Crystals of space group P3m1, calculated densities of states near the Fermi level

The table below lists the densities of states near the Fermi level of 14 crystals of space group P3m1, calculated with optB86b-vdW in VASP 6.6.1. All calculations used structures previously relaxed at the PBEsol level. The mean atomic mass listed was obtained from the formula of each crystal.

```
crystal    DOS within 0.2 eV of the Fermi level (states/eV per atom)  mean atomic mass (u)
GaInAsN                                                        0.110                    68
Ga2AsN                                                         0.140                    57
GaInSbN                                                        0.258                    80
WSiC2                                                          0.269                    59
Al3CoCu                                                        0.273                    41
NbMo3C2N2                                                      0.337                    54
TaNb3CN3                                                       0.345                    64
ZrTiNbN3                                                       0.401                    46
TaMo3CN3                                                       0.586                    65
TiMoC                                                          0.635                    52
VMnAsP                                                         0.730                    53
TaW3CN3                                                        0.735                    98
RuRe                                                           0.758                   144
K2Sn2TeC                                                       0.773                    76
```

The data showed no consistent trend between the density of states near the Fermi level and the mean atomic mass.